Calculated with PBEsol in the unnamed plane-wave code, the basal-plane phonon-limited resistivity at 300 K and elastic constant C13 of 12 crystals of space group P6/mmm are set out below.

```
crystal,basal-plane phonon-limited resistivity at 300 K (μΩ cm),C13 (GPa)
MgB2,6,43.0
CoSn,57,74.2
Hf,31,49.7
MgCu2,5,52.8
NbB2,9,196.2
NaAu2,5,40.5
TiB2,6,112.3
TaB2,10,214.0
VB2,8,135.2
InNi3Sn2,19,74.5
YB2,12,87.3
CaPt6B2,8,104.3
```

Of the crystals listed, TaB2 has the highest elastic constant C13 (214.0 GPa) and NaAu2 the lowest elastic constant C13 (40.5 GPa). No clear pattern links the elastic constant C13 to the basal-plane phonon-limited resistivity at 300 K in these data.